**Crystals that contain arsenic: shear modulus, bulk modulus and band gap**

This brief covers 7 crystals that contain arsenic. The shear modulus, bulk modulus and band gap in the table come from my RPBE calculations in the unnamed code.

\begin{tabular}{lrrr}
\hline
crystal & shear modulus (GPa) & bulk modulus (GPa) & band gap (eV) \\
\hline
BAs (zinc blende) & 122.59 & 124.67 & 1.26 \\
AlAs (zinc blende) & 39.53 & 63.46 & 1.62 \\
LaAs (rock salt) & 38.15 & 60.89 & 0.00 \\
LaAs (NiAs type) & 31.37 & 56.99 & 0.00 \\
LaAs (P6\_3/mmc) & 12.79 & 46.76 & 0.30 \\
InAs (zinc blende) & 24.27 & 43.50 & 0.00 \\
LaAs (zinc blende) & 5.03 & 38.97 & 1.58 \\
\hline
\end{tabular}

In this table, the band gap and the bulk modulus show no clear relation.